Calculated Poisson's ratio, transverse speed of sound, longitudinal speed of sound and Young's modulus of crystals of space group C2

Calculations with MACE-MPA-0 in MACE 0.3.16 supplied the Poisson's ratio, transverse speed of sound, longitudinal speed of sound and Young's modulus shown below for 16 crystals of space group C2.

| crystal | Poisson's ratio | transverse speed of sound (km/s) | longitudinal speed of sound (km/s) | Young's modulus (GPa) |
|---|---|---|---|---|
| SnC3O8 | 0.227 | 3.67 | 6.17 | 130.6 |
| La3Y3Ta2O14 | 0.261 | 3.28 | 5.77 | 178.3 |
| Hf2NbAl3C6 | 0.277 | 3.70 | 6.67 | 258.5 |
| Zn3SiGe2P6 | 0.299 | 3.05 | 5.70 | 91.7 |
| AlGa3InAs5 | 0.304 | 2.38 | 4.49 | 71.9 |
| AlGaCu2Te2Se2 | 0.306 | 2.09 | 3.95 | 59.4 |
| Al2Cu2SeS3 | 0.324 | 2.80 | 5.49 | 78.1 |
| La2TaNbO8 | 0.325 | 2.59 | 5.08 | 117.6 |
| LiAl4Ag3O8 | 0.340 | 2.75 | 5.59 | 91.4 |
| Al2Ag2SO3 | 0.348 | 2.28 | 4.72 | 67.7 |
| Cd2Ge2Sb3P | 0.356 | 1.54 | 3.25 | 34.4 |
| V2MnCdO7 | 0.361 | 2.61 | 5.61 | 75.2 |
| ZnAu2SiSe2S2 | 0.370 | 1.42 | 3.12 | 35.2 |
| Cu4AgSn | 0.383 | 1.75 | 4.01 | 76.8 |
| Pd5PtC2 | 0.395 | 1.71 | 4.10 | 93.0 |
| Tl3Cu5O4 | 0.439 | 0.72 | 2.18 | 10.9 |

No crystal in the table exceeds the Young's modulus of Hf2NbAl3C6, which is 258.5 GPa, and none falls below that of Tl3Cu5O4, which is 10.9 GPa. A higher Young's modulus generally goes with a higher longitudinal speed of sound in this table, with some exceptions. The tendency does not hold for Pd5PtC2 and V2MnCdO7. With a Young's modulus of 93.0 GPa, Pd5PtC2 exceeds V2MnCdO7 (75.2 GPa), while its longitudinal speed of sound of 4.10 km/s is lower than the 5.61 km/s of V2MnCdO7. A further exception is found in Cu4AgSn and Al2Ag2SO3. Although the Young's modulus of Cu4AgSn is higher, at 76.8 GPa compared with 67.7 GPa, its longitudinal speed of sound (4.01 km/s) is lower than that of Al2Ag2SO3 (4.72 km/s). Crystals that contain carbon, 3 in number, show a mean Young's modulus of 160.7 GPa, compared with 76.0 GPa for the rest.